**Net spin moments per atom of crystals that contain cobalt, calculated**

The table gives net spin moments per atom of 8 crystals that contain cobalt. These are calculated values, obtained with BLYP in Quantum ESPRESSO. All geometries come from a prior relaxation with PBE. Mean atomic mass comes from the chemical formula, not from the calculations.

| crystal | structure | net moment per atom (μB) | mean atomic mass (u) |
|---|---|---|---|
| TiAl2Co | P3m1 | 0.14 | 40 |
| Mn4FeCo4Ni4Cu3 | I4mm | 1.37 | 59 |
| NbCo6Mo | P-6m2 | 0.20 | 68 |
| Co2SiO4 | spinel | 0.86 | 30 |
| Ti2CoCu | P4/nmm | 0.27 | 55 |
| Al8CoNi7 | Pmmm | 0.03 | 43 |
| MgCo2O3 | P3m1 | 1.00 | 32 |
| Ti3Co3Si2Ge | P-6 | 0.00 | 50 |

The net spin moment per atom ranges from 0.00 μB for Ti3Co3Si2Ge to 1.37 μB for Mn4FeCo4Ni4Cu3. There is no clear trend between the mean atomic mass and the net spin moment per atom here. The 3 crystals that contain titanium have a mean net spin moment per atom of 0.14 μB. The others average 0.69 μB.